For 11 point defects in crystals that contain cadmium, the change in volume per atom, maximum gap near the Fermi level and distance to the site's neighbours were calculated with PBEsol in VASP and are given in the table.

| crystal | crystal structure | defect | change in volume (%) | max. gap near the Fermi level (eV) | mean distance to neighbours (Å) |
|---|---|---|---|---|---|
| CdSe2 | Pa-3 | I-doped, cell of 24 atoms | 2.2 | 0.2 | 2.927 |
| Zn3CdSeS3 | R3m | 8.33% Au | 0.6 | 1.0 | 2.475 |
| Ti2CdSnO6 | R3 | Sb-doped, cell of 40 atoms | 1.0 | 1.3 | 2.377 |
| AlInCdO4 | Imma | Ga-doped, cell of 28 atoms | -1.3 | 1.4 | 1.957 |
| MgCdHgTe3 | P3m1 | Na-doped, cell of 24 atoms | 1.1 | 0.4 | 2.935 |
| Cd2SeS | P3m1 | Zn-doped, cell of 32 atoms | -1.4 | 0.7 | 2.429 |
| Zn4CdSe5 | R3m | 6.67% Sb | 1.5 | 0.5 | 2.562 |
| TiZnCdSe4 | I-4 | Hg-doped, −3% biaxial strain in the (001) plane, cell of 35 atoms | -0.1 | 0.5 | 2.641 |
| CdAs2O6 | P-31m | Mo-doped, cell of 27 atoms | 2.1 | 1.9 | 1.949 |
| Zn5CdTe6 | Cm | 20% Li | -0.3 | 1.1 | 2.666 |
| Cd2HgS3 | I-4m2 | Au-doped, cell of 30 atoms | -1.1 | 0.3 | 2.449 |

The distance to the site's neighbours tends to fall as the maximum gap near the Fermi level rises across the table. An exception appears when Zn5CdTe6 with 20% Li is compared with Au-doped Cd2HgS3. With a maximum gap near the Fermi level of 1.1 eV against 0.3 eV, Zn5CdTe6 with 20% Li has the larger maximum gap near the Fermi level, while its distance to the site's neighbours (2.666 Å) is larger than that of Au-doped Cd2HgS3 (2.449 Å).